We calculated the net spin moments per atom of 18 crystals of three elements with LDA, using VASP 6.6.1, and collect the values below. Structures used here come from earlier relaxations with PBE. Mean atomic masses are taken from the formulas and do not depend on the calculations.

| crystal | structure | net moment per atom (μB) | mean atomic mass (u) |
|---|---|---|---|
| Co2SiO4 | spinel | 0.86 | 29.99 |
| Cr3SnO8 | Pmmm | 0.50 | 33.56 |
| Na2V3Cl8 | R-3m | 0.69 | 37.11 |
| Ti3TaO8 | C222 | 0.02 | 37.71 |
| ZnCuO2 | Ima2 | 0.04 | 40.23 |
| Mn2NiS4 | spinel | 0.65 | 42.40 |
| Ti3Al2Cu | P2/m | 0.00 | 43.52 |
| Cr2Fe2Ni | Fmm2 | 0.86 | 54.88 |
| MnFeNi6 | P4/mmm | 1.17 | 57.87 |
| CsMn2P2 | I4/mmm | 0.69 | 60.95 |
| NbV2Zn | Ama2 | 0.00 | 65.04 |
| Mn2NiSe4 | spinel | 0.75 | 69.21 |
| Nb3Co8Mo | P-4m2 | 0.00 | 70.51 |
| Sc5FeSb3 | P6_3/mcm | 0.10 | 71.77 |
| Sc5CoSb3 | P6_3/mcm | 0.00 | 72.11 |
| MnFeTe2 | P-3m1 | 1.20 | 91.50 |
| CeTeO | P3m1 | 0.02 | 94.57 |
| CePtSi2 | Cmcm | 0.05 | 97.84 |

Across the table, the net spin moment per atom and the mean atomic mass vary without a clear connection.